# The density, formation energy and band gap of crystals that contain lithium

This section collects the density, formation energy and band gap of 17 crystals that contain lithium. Every value was obtained from PBEsol calculations carried out in ABINIT.

| crystal | density (g/cm³) | formation energy (eV/atom) | band gap (eV) |
|---|---|---|---|
| LiTlGe (half-Heusler) | 7.089 | −0.1014 | 0.0 |
| Sr2LiReO6 (Fm-3m) | 6.496 | −2.4426 | 1.8 |
| LiMgAgSn (F-43m) | 5.824 | −0.2981 | 0.0 |
| LiYAgP2 (Pmmm) | 5.283 | −0.7491 | 0.0 |
| Li2Pb (antifluorite) | 5.159 | −0.0247 | 0.0 |
| Li2ZrTeO6 (R3) | 5.070 | −2.1353 | 2.8 |
| LiAgS (half-Heusler) | 4.742 | −0.5417 | 0.3 |
| Li2CuSb (P6_3/mmc) | 4.697 | −0.4143 | 0.0 |
| LiSbS2 (P4/mmm) | 4.108 | −0.6911 | 0.0 |
| LiYF4 (I4_1/a) | 4.026 | −3.8306 | 8.0 |
| Li2Te (antifluorite) | 3.498 | −1.0253 | 2.3 |
| LiCuCl2 (Pmn2_1) | 3.045 | −1.1433 | 1.6 |
| LiScO2 (R-3m) | 2.830 | −2.9096 | 3.8 |
| LiNbCl6 (R-3) | 2.776 | −1.4471 | 2.1 |
| Li4H8Br3ClO4 (Pm) | 2.614 | −1.3840 | 4.5 |
| NaLiO (Pnma) | 2.567 | −1.5005 | 3.6 |
| Na3Li5O4 (P-43m) | 2.211 | −1.4981 | 3.4 |

Sorting the crystals by formation energy reveals a general tendency for the band gap to be smaller where the formation energy is higher. A counterexample is provided by Li4H8Br3ClO4, whose formation energy of −1.3840 eV/atom is higher than the −2.4426 eV/atom of Sr2LiReO6, while its band gap of 4.5 eV is larger than that of Sr2LiReO6, which is 1.8 eV. Taking the 6 crystals that contain oxygen as one group, their mean formation energy comes to −1.9784 eV/atom, against −0.9333 eV/atom for all other crystals in the table.

As a rule, PBEsol underestimates band gaps relative to measurement.